# Computed estimated Vickers hardness and transverse speed of sound of selected crystals that contain gallium

The table lists the estimated Vickers hardness and transverse speed of sound of 15 crystals that contain gallium, calculated with PBE in GPAW 26.7.0.

| crystal | estimated Vickers hardness (GPa) | transverse speed of sound (km/s) |
|---|---|---|
| GaAs (R-3m) | 5.57 | 2.736 |
| Al2GaSb2As (P3m1) | 4.82 | 2.695 |
| AlGaSbP (Pmm2) | 5.51 | 2.984 |
| Al2GaSbAs2 (Cm) | 5.35 | 2.885 |
| Ga4As3P (P-43m) | 6.33 | 2.966 |
| AlGaIn2As4 (P-4m2) | 4.67 | 2.509 |
| Ga3BP4 (P-43m) | 9.14 | 3.970 |
| GaAlAs2 (P3m1) | 5.85 | 3.001 |
| AlGaInSb3 (P3m1) | 3.64 | 2.197 |
| GaAlSb2 (R3m) | 4.41 | 2.490 |
| GaAlSb2 (P3m1) | 4.27 | 2.450 |
| Ga4As3P (Pmm2) | 6.35 | 2.970 |
| AlGa2As3 (I-4m2) | 6.01 | 2.961 |
| AlGaInSb3 (Imm2) | 3.78 | 2.237 |
| Al2GaAsP2 (I-4m2) | 6.78 | 3.693 |

A higher estimated Vickers hardness generally goes with a higher transverse speed of sound in this set. Comparing AlGa2As3 with AlGaSbP gives a counterexample. The estimated Vickers hardness of AlGa2As3 (6.01 GPa) exceeds that of AlGaSbP (5.51 GPa), while the transverse speed of sound of AlGa2As3 (2.961 km/s) is lower than that of AlGaSbP (2.984 km/s).

Ga4As3P (P-43m) and GaAlAs2 do not follow the tendency either. The estimated Vickers hardness of Ga4As3P (P-43m) (6.33 GPa) is higher than that of GaAlAs2 (5.85 GPa), and the transverse speed of sound of Ga4As3P (P-43m) (2.966 km/s) is nevertheless lower than that of GaAlAs2 (3.001 km/s). Among the entries, the highest transverse speed of sound belongs to Ga3BP4, at 3.970 km/s, and the lowest to AlGaInSb3 (P3m1), at 2.197 km/s.